On the gap between filled and empty levels and outward shift of the neighbours of oxygen vacancies

For 13 oxygen vacancies, the gap between filled and empty levels and outward shift of the neighbours were calculated with PBEsol using the unnamed code, and the results are given in the following table.

| crystal | crystal structure | defect | gap between filled and empty levels (eV) | mean outward shift of neighbours (Å) |
|---|---|---|---|---|
| Mg2V2O7 | C2/m | O vacancy (4-fold site), cell of 32 atoms | 0.1 | 0.227 |
| CaCdBi4O12 | Pm | O vacancy (site 6 of 8), cell of 35 atoms | 0.5 | 0.081 |
| Li3BiO4 | P2/c | O vacancy (5-fold site), cell of 31 atoms | 0.7 | 0.105 |
| LaYO3 | R32 | O vacancy (site 1 of 2), cell of 39 atoms | 0.7 | 0.045 |
| Bi2SO2 | I4/mmm | O vacancy, cell of 24 atoms | 0.8 | −0.047 |
| K2O | antifluorite | O vacancy, cell of 47 atoms | 0.8 | 0.204 |
| LaYNb2O8 | C2 | O vacancy (site 1 of 4), cell of 23 atoms | 0.9 | 0.028 |
| GeO2 | P4_2/mnm | O vacancy, cell of 47 atoms | 1.7 | −0.009 |
| AlGa2InO6 | Cm | O vacancy (next to 2 Ga and 1 In), cell of 29 atoms | 1.9 | −0.098 |
| Sc2AlGaO6 | R3 | O vacancy (site 2 of 2), cell of 39 atoms | 2.7 | −0.065 |
| K2CO3 | C2/c | O vacancy (site 2 of 2), cell of 35 atoms | 2.7 | −0.308 |
| K3NbO8 | I-42m | O vacancy (5-fold site), cell of 23 atoms | 2.7 | −0.618 |
| Al2Ga2GeO8 | C2/m | O vacancy (next to 1 Al and 2 Ga), cell of 38 atoms | 3.2 | −0.088 |

- Of the crystals in the table, the O vacancy in Mg2V2O7 had the largest outward shift of the neighbours, at 0.227 Å, and the O vacancy in K3NbO8 the smallest, at −0.618 Å.
- The table showed a tendency for the outward shift of the neighbours to be smaller in crystals where the gap between filled and empty levels was larger.
- This tendency did not hold for the O vacancy in K2O and the O vacancy in CaCdBi4O12. Although the O vacancy in K2O had the larger gap between filled and empty levels (0.8 eV against 0.5 eV), its outward shift of the neighbours of 0.204 Å was larger than the 0.081 Å of the O vacancy in CaCdBi4O12.